### Table of electron affinity, ionisation energy and minimum direct gap for films with (11-20) faces

This memo covers 8 films with (11-20) faces. For each one the table gives the electron affinity, ionisation energy and minimum direct gap, calculated with HSE03 in VASP. I did not relax the structures in this step. They had been relaxed with r2SCAN beforehand.

\begin{tabular}{lrrrrr}
\hline
crystal & crystal structure & film & electron affinity (eV) & ionisation energy (eV) & minimum direct gap (eV) \\
\hline
Ge4SnTe4Se(11-20) & R3m & 6.3 Å & 4.26 & 5.165 & 1.044 \\
AlGaPN(11-20) & P3m1 & 8.7 Å & 3.95 & 5.301 & 1.350 \\
ZnHgTeSe(11-20) & P3m1 & 10.8 Å & 4.31 & 5.729 & 1.417 \\
InSb(11-20) & wurtzite & 9.2 Å & 3.59 & 5.056 & 1.473 \\
ScCuTe2(11-20) & P3m1 & 8.5 Å & 3.70 & 5.302 & 1.685 \\
Cd2HgTeS2(11-20) & P3m1 & 6.4 Å & 3.89 & 5.844 & 1.952 \\
ScGaN2(11-20) & P3m1 & 6.7 Å & 2.17 & 4.911 & 2.812 \\
MgZnO2(11-20) & R3m & 8.1 Å & 3.18 & 6.371 & 3.196 \\
\hline
\end{tabular}

MgZnO2(11-20) has the largest minimum direct gap in the table, at 3.196 eV, and Ge4SnTe4Se(11-20) the smallest minimum direct gap, at 1.044 eV. The data show an inverse link between minimum direct gap and electron affinity, although some crystals may not follow it.

Not every crystal fits. Compared with InSb(11-20), Cd2HgTeS2(11-20) has a larger minimum direct gap (1.952 eV versus 1.473 eV) but a larger electron affinity (3.89 eV versus 3.59 eV). Averaged over the 4 crystals that contain tellurium, the minimum direct gap is 1.524 eV, against 2.208 eV for the rest.